# Computed density of states near the Fermi level and defect formation energy for point defects in crystals that contain indium

For 9 point defects in crystals that contain indium, the density of states near the Fermi level and defect formation energy have been calculated with LDA, using VASP 6.6.1. The results are collected in the table below.

| crystal | crystal structure | defect | DOS within 0.4 eV of the Fermi level (states/eV per atom) | defect formation energy (eV) |
|---|---|---|---|---|
| Ga2InSbAs2 | P3m1 | Sb vacancy, cell of 23 atoms | 0.116 | 2.59 |
| In2Bi | P6_3/mmc | In vacancy (11-fold site), cell of 35 atoms | 0.461 | 0.47 |
| In3Sb | Cu3Au type | Sb vacancy, cell of 31 atoms | 0.484 | 0.31 |
| LiInO | Cmmm | In vacancy, −0.8% biaxial strain in the (110) plane, cell of 23 atoms | 0.128 | 0.87 |
| Ti2InAg | P4mm | Ag-on-In antisite, cell of 32 atoms | 0.877 | −0.35 |
| Ti2InN | P6_3/mmc | N vacancy, cell of 31 atoms | 0.600 | 5.58 |
| GaInTe2 | R-3m | Ga vacancy, cell of 27 atoms | 0.353 | 0.15 |
| Al3InC3 | P-6m2 | C vacancy (4-fold site), cell of 27 atoms | 0.190 | −1.29 |
| AlInSbP | R3m | Al-on-In antisite, cell of 28 atoms | 0.088 | −0.57 |

The defect formation energy ranges from −1.29 eV for the C vacancy in Al3InC3 to 5.58 eV for the N vacancy in Ti2InN. The values of density of states near the Fermi level and defect formation energy do not appear to be related in any systematic way here.

The defects treated here are neutral. The energies correspond to atoms exchanged with the pure elements.